### Calculated change in volume per atom and distance to the site's neighbours of point defects in crystals that contain arsenic

Here we look at 11 point defects in crystals that contain arsenic. For each of them the table gives the change in volume per atom and distance to the site's neighbours, calculated with PBEsol in the unnamed code.

```
crystal     crystal structure                                                             defect  change in volume (%)  mean distance to neighbours (Å)
AlAs              zinc blende                                         Pb-doped, cell of 54 atoms                  1.46                             2.73
Cu3AsS4                 I-42m                                         Sn-doped, cell of 32 atoms                  1.39                             2.42
GaAs              zinc blende                                         Ta-doped, cell of 32 atoms                  1.16                             2.50
Ga2AsP                     Cm  Sn-doped, +2% biaxial strain in the (010) plane, cell of 32 atoms                  1.14                             2.60
GaAlAs2                  P3m1                                         Cd-doped, cell of 48 atoms                  0.73                             2.57
Ga2In5As7                 R3m                                         Ge-doped, cell of 42 atoms                  0.52                             2.56
Cd3As2               P4_2/nmc                                          S-doped, cell of 40 atoms                  0.09                             2.80
Ga6Sb3As2P                 Cm                                         Sn-doped, cell of 24 atoms                 -0.15                             2.60
GaIn2AsP2                  Cm                                         Cd-doped, cell of 36 atoms                 -0.29                             2.54
Ga5InBAs7                 R3m                                         Cd-doped, cell of 56 atoms                 -0.36                             2.56
Ga2In2AsN3                R3m                                         Mg-doped, cell of 32 atoms                 -1.70                             2.10
```

If we compare the distance to the site's neighbours with the change in volume per atom, no clear pattern appears in this set of crystals. On average, the change in volume per atom is -0.46 % for the 4 crystals that contain indium and 0.83 % for the rest.